The following table gathers 9 tungsten-doped crystals. For each of them, the substitution energy, distance to the site's neighbours and gap between filled and empty levels were obtained by calculation with rev-vdW-DF2 in VASP.

| crystal | crystal structure | defect | substitution energy (eV) | mean distance to neighbours (Å) | gap between filled and empty levels (eV) |
|---|---|---|---|---|---|
| MoO3 | P2_1/m | W-doped, cell of 32 atoms | −0.50 | 1.85 | 1.7 |
| ReNCl4 | I4 | W-doped, cell of 24 atoms | −0.33 | 1.77 | 0.0 |
| Mo4Se7S | P3m1 | W-doped, cell of 36 atoms | 0.38 | 2.54 | 0.7 |
| MoSe2 | P6_3/mmc | W-doped, cell of 24 atoms | 0.38 | 2.54 | 0.8 |
| MoTeSe | P-6m2 | W-doped, cell of 24 atoms | 0.39 | 2.56 | 0.6 |
| MoTe2 | P6_3/mmc | W-doped, +2% biaxial strain in the (0001) plane, cell of 24 atoms | 0.60 | 2.75 | 0.6 |
| Mo4Te7Se | P3m1 | W-doped, cell of 36 atoms | 0.60 | 2.73 | 0.5 |
| SnSe2 | CdI2 type | W-doped, cell of 27 atoms | 0.64 | 2.55 | 0.0 |
| ZrSe2 | CdI2 type | W-doped, cell of 27 atoms | 3.89 | 2.59 | 0.0 |

Crystals with a higher substitution energy tend to have a larger distance to the site's neighbours as well, though the rule is not without exceptions. The tendency does not hold for W-doped ZrSe2 and W-doped MoTe2. Here the crystal with the higher substitution energy, W-doped ZrSe2 (3.89 eV against 0.60 eV), has the smaller distance to the site's neighbours: 2.59 Å against 2.75 Å.

Each defect is taken as neutral, and its energy is given for exchange of atoms with the pure elements.